**Calculated lattice parameter a and density of crystals of the Cu3Au type**

Calculations with CHGNet 0.3.0 in the chgnet package provided the lattice parameter a and density of 13 crystals of the Cu3Au type, which are presented in the following table. The column for mean atomic mass is derived from the chemical formulae rather than from the calculations.

| crystal | a (Å) | mean atomic mass (u) | density (g/cm³) |
|---|---|---|---|
| ScAl3 | 4.1113 | 31.5 | 3.009 |
| FeCo3 | 3.5297 | 58.2 | 8.785 |
| GaFe3 | 3.6336 | 59.3 | 8.212 |
| LuMg3 | 4.6173 | 62.0 | 4.181 |
| TaCo3 | 3.6429 | 89.4 | 12.288 |
| Cu3Au | 3.7725 | 96.9 | 11.988 |
| ScIn3 | 4.5732 | 97.4 | 6.761 |
| CaSn3 | 4.7966 | 99.1 | 5.962 |
| YIn3 | 4.6515 | 108.3 | 7.150 |
| LaIn3 | 4.7941 | 120.8 | 7.285 |
| La3Tl | 5.0859 | 155.3 | 7.840 |
| CaTl3 | 4.8814 | 163.3 | 9.325 |
| CaPb3 | 4.9806 | 165.4 | 8.893 |

The data suggest a general tendency: where the mean atomic mass is higher, the lattice parameter a is usually larger too. An exception is GaFe3. Its mean atomic mass (59.3 u) is higher than that of ScAl3 (31.5 u), yet its lattice parameter a, 3.6336 Å, is smaller than the 4.1113 Å of ScAl3. Moving down the group for the element that varies gives ScIn3 4.5732 Å, YIn3 4.6515 Å, LaIn3 4.7941 Å, with an increase in lattice parameter a at every step.